## Calculated estimated Vickers hardness, Poisson's ratio and bulk modulus of crystals of space group P-43m

Listed below are 9 crystals of space group P-43m with their estimated Vickers hardness, Poisson's ratio and bulk modulus, as computed with PBE in VASP. The mean atomic mass is not a result of the calculations. It follows from the chemical formula.

```
crystal   estimated Vickers hardness (GPa)  Poisson's ratio  mean atomic mass (u)  bulk modulus (GPa)
Si3GeC4                               26.5            0.164                 25.62               202.2
Ga4Sb3As                               4.7            0.235                 89.89                48.2
Ga4Sb3P                                4.8            0.237                 84.39                50.1
Ge3Sn5                                 3.9            0.250                101.43                42.8
Al4Sb3As                               4.7            0.256                 68.52                53.0
Al4PN3                                12.7            0.263                 22.62               148.9
In4Sb3As                               2.9            0.286                112.44                38.9
In4P3N                                 4.9            0.296                 70.78                69.0
In4PN3                                 6.3            0.313                 66.53                98.2
```

Of the crystals listed, In4PN3 has the highest Poisson's ratio (0.313) and Si3GeC4 the lowest (0.164). For these crystals, the mean atomic mass and the Poisson's ratio appear unrelated. Moving one element down its group gives the series Al4Sb3As 0.256, Ga4Sb3As 0.235, In4Sb3As 0.286, along which the Poisson's ratio shows no consistent direction. Averaged over the 3 crystals that contain indium, the Poisson's ratio is 0.298. Over the other crystals it is 0.234.